Crystals that contain germanium: calculated elastic constant C44, formation energy, elastic constant C33 and mean nearest-neighbour distance

For 14 crystals that contain germanium, the elastic constant C44, formation energy, elastic constant C33 and mean nearest-neighbour distance were calculated with SevenNet-l3i5 using SevenNet, and the results are collected in the table below. It should be borne in mind that calculations of this kind leave open whether each crystal can be made, as some exist only on paper.

| crystal | structure | C44 (GPa) | formation energy (eV/atom) | C33 (GPa) | mean nearest-neighbour distance (Å) |
|---|---|---|---|---|---|
| SiGe2Sn3 | P3m1 | 14.8 | 0.090 | 87.4 | 2.6086 |
| SiGe2Sn | P-4m2 | 26.6 | 0.031 | 85.5 | 2.4916 |
| Mn2Co4HgGe | R-3m | 32.8 | 0.009 | 258.7 | 2.4603 |
| Mn3Fe3Ge2 | R-3m | 60.9 | -0.146 | 357.7 | 2.4657 |
| BeGeAs2 | R3m | 26.1 | -0.152 | 144.7 | 2.3196 |
| MnCoRu2Ge2 | P3m1 | 41.3 | -0.202 | 251.7 | 2.4870 |
| Os4Si3Ge | R3 | 52.1 | -0.261 | 267.3 | 2.4174 |
| In2AuPtGe2 | R-3m | 8.9 | -0.265 | 69.0 | 2.7167 |
| ScCdGe | P6_3mc | 28.6 | -0.383 | 84.8 | 2.7698 |
| Ru8Si7Ge | R3 | 48.6 | -0.597 | 247.2 | 2.4015 |
| Hf4AlGeC2 | P-6m2 | 70.0 | -0.811 | 198.8 | 2.4440 |
| Mg2ZnGeO4 | P4mm | 1.1 | -1.824 | 22.8 | 2.0995 |
| ZrGeO4 | P-42_1m | 94.3 | -2.367 | 420.5 | 1.9588 |
| ZrHfGe2O8 | I-4 | 67.3 | -2.547 | 290.1 | 1.8531 |

On the whole, the elastic constant C33 tends to rise with the elastic constant C44. For Hf4AlGeC2 and Mn2Co4HgGe the pattern is reversed: Hf4AlGeC2 has the higher elastic constant C44 (70.0 GPa vs 32.8 GPa) but the lower elastic constant C33 (198.8 GPa vs 258.7 GPa). Another such case is ScCdGe. Its elastic constant C44 is higher than that of SiGe2Sn3 (28.6 GPa and 14.8 GPa respectively), yet its elastic constant C33 is lower (84.8 GPa as opposed to 87.4 GPa).